A table of minimum optical phonon frequency and bulk modulus for crystals that contain manganese

This table summarizes minimum optical phonon frequency and bulk modulus of 10 crystals that contain manganese, as computed at the SevenNet-0 level with SevenNet.

```
crystal      structure  min. optical phonon at Γ (cm⁻¹)  bulk modulus (GPa)
Mn6AlGaC2       P4/mmm                            -74.1               147.3
Mn2Fe3Ni4Pd       P4mm                             51.5               134.0
Mn3ZnGe2        P6/mmm                            -74.9                71.4
TaMnAlRu         F-43m                            124.2               197.4
Mn2AlSb           P2_1                             78.8                77.7
EuScMn4P4         P2/m                             96.1                90.9
MgMnSe2          Fd-3m                             55.1                62.6
MnCoAs2         Pmn2_1                            101.4               120.9
Mn3Co2Ni         P-3m1                             77.9               123.5
ZrHfMn            Imma                            -40.7               145.4
```

Within this table, bulk modulus gives little indication of minimum optical phonon frequency. The highest minimum optical phonon frequency in the table belongs to TaMnAlRu (124.2 cm⁻¹), the lowest to Mn3ZnGe2 (-74.9 cm⁻¹). Where the table lists a negative phonon frequency, the frequency is imaginary. This result implies that the crystal is not stable in the structure considered.